**Record of effective hole mass, band gap and volume per atom for crystals that contain oxygen**

Runs in VASP 6.6.1 with LDA gave the effective hole mass, band gap and volume per atom of the 8 crystals that contain oxygen listed in the table.

<table>
<tr><th>crystal</th><th>hole mass (mₑ)</th><th>band gap (eV)</th><th>volume per atom (Å³)</th></tr>
<tr><td>SiGeO4 (I-4m2)</td><td>2.488</td><td>3.423</td><td>9.51</td></tr>
<tr><td>HfSiGePbO8 (P-1)</td><td>1.623</td><td>1.394</td><td>10.62</td></tr>
<tr><td>TaAgO3 (cubic perovskite)</td><td>1.581</td><td>1.570</td><td>12.12</td></tr>
<tr><td>Ta2Zn4O9 (P-3c1)</td><td>1.461</td><td>2.896</td><td>10.60</td></tr>
<tr><td>Ca2GeO4 (I4/mmm)</td><td>1.193</td><td>3.391</td><td>11.40</td></tr>
<tr><td>NaLaO2 (R-3m)</td><td>1.184</td><td>4.055</td><td>15.27</td></tr>
<tr><td>MgZrTiO5 (Cmc2_1)</td><td>1.110</td><td>3.258</td><td>12.03</td></tr>
<tr><td>ZrTi2Pb3O9 (Cmmm)</td><td>0.448</td><td>1.939</td><td>12.52</td></tr>
</table>

Crystals with a larger volume per atom mostly had a smaller effective hole mass. Against this tendency, the effective hole mass of TaAgO3 (1.581 mₑ) was larger than that of Ca2GeO4 (1.193 mₑ), even though TaAgO3 had the larger volume per atom (12.12 Å³ against 11.40 Å³).